**Crystals of four elements: mean nearest-neighbour distance and density**

We calculated the mean nearest-neighbour distance and density for 11 crystals of four elements with PBEsol in VASP 6.6.1, and the results are listed below.

| crystal | structure | mean nearest-neighbour distance (Å) | density (g/cm³) |
|---|---|---|---|
| Al3BSbP3 | P3m1 | 2.312 | 3.185 |
| La2MnZnO6 | R-3 | 2.008 | 7.073 |
| TaAlSe2O2 | Cmmm | 2.145 | 7.185 |
| KLaTi2O6 | P4/mmm | 2.092 | 5.208 |
| HfNbSn2O6 | Fm-3m | 2.178 | 7.505 |
| Ga2In4As5P | P3m1 | 2.526 | 5.362 |
| MgCdAsCl | P3m1 | 2.542 | 3.714 |
| BaSn2PbO6 | I4mm | 2.181 | 8.051 |
| AlInB2N4 | Cm | 1.613 | 4.534 |
| Al2InB5N8 | I-4m2 | 1.654 | 4.281 |
| Ba2Ag2SeC | P-6m2 | 2.721 | 6.607 |

In this table, the mean nearest-neighbour distance and the density are not related in any clear way. If you take only the 5 crystals that contain oxygen, their density averages 7.004 g/cm³, compared with 4.614 g/cm³ for the rest.

One caution: these calculations can't show whether every crystal here can be made. Some are only known on paper.